This table covers 7 single layers. Their minimum direct gap and effective hole mass were calculated with LDA using PySCF 2.15.1. The crystal structures had been relaxed with PBE+D3(BJ) before these calculations.

| crystal | minimum direct gap (eV) | hole mass (mₑ) |
|---|---|---|
| GeSn3Se8 | 0.48 | 0.32 |
| BiSbTe3 | 1.00 | 0.35 |
| Bi2S3 | 1.40 | 0.61 |
| WMoSe4 | 1.54 | 0.52 |
| WS2 | 1.99 | 0.37 |
| AuI | 2.00 | 0.41 |
| CdI2 | 2.55 | 0.69 |

Of the crystals listed, CdI2 has the largest effective hole mass, 0.69 mₑ, and GeSn3Se8 the smallest, 0.32 mₑ. Crystals with a larger effective hole mass tend to have a larger minimum direct gap as well. Compared with WS2, Bi2S3 has a larger effective hole mass, 0.61 mₑ against 0.37 mₑ. Even so, its minimum direct gap of 1.40 eV is smaller than that of WS2, 1.99 eV.